The table below lists the volume per atom, formation energy and density of 10 crystals that contain aluminium, as calculated with PET-OMat-S+D3(BJ) in UPET. The mean atomic mass given in the table is not a result of the calculations but follows directly from the formula.

<table>
<tr><th>crystal</th><th>structure</th><th>volume per atom (Å³)</th><th>mean atomic mass (u)</th><th>formation energy (eV/atom)</th><th>density (g/cm³)</th></tr>
<tr><td>GdScAlN3</td><td>Imm2</td><td>11.68</td><td>45</td><td>-1.549</td><td>6.43</td></tr>
<tr><td>Sc2AlN3</td><td>R3</td><td>12.26</td><td>26</td><td>-1.705</td><td>3.59</td></tr>
<tr><td>YAlGa2N4</td><td>I-4</td><td>12.63</td><td>39</td><td>-0.992</td><td>5.12</td></tr>
<tr><td>Al3GaRu2</td><td>C2</td><td>13.68</td><td>59</td><td>-0.620</td><td>7.14</td></tr>
<tr><td>AlGa2BAs4</td><td>Pm</td><td>20.37</td><td>60</td><td>-0.130</td><td>4.86</td></tr>
<tr><td>Al2SeS</td><td>P3m1</td><td>22.86</td><td>41</td><td>-0.773</td><td>3.00</td></tr>
<tr><td>Al2In2AsP3</td><td>Pm</td><td>23.41</td><td>56</td><td>-0.325</td><td>4.00</td></tr>
<tr><td>AlGaInSbAs2</td><td>Pm</td><td>26.67</td><td>81</td><td>-0.172</td><td>5.01</td></tr>
<tr><td>Al3Sb3As5P</td><td>P3m1</td><td>26.94</td><td>71</td><td>-0.012</td><td>4.38</td></tr>
<tr><td>AlTe</td><td>R-3m</td><td>30.54</td><td>77</td><td>-0.286</td><td>4.20</td></tr>
</table>

The formation energy and the volume per atom rise together in most cases, though not in every pair of crystals. AlGa2BAs4 departs from this trend. Its formation energy is higher than that of Al2In2AsP3 (-0.130 eV/atom against -0.325 eV/atom), yet its volume per atom is smaller (20.37 Å³ against 23.41 Å³). Of the crystals in the table, 3 contain nitrogen. Their mean volume per atom is 12.19 Å³, while that of the remaining crystals is 23.50 Å³.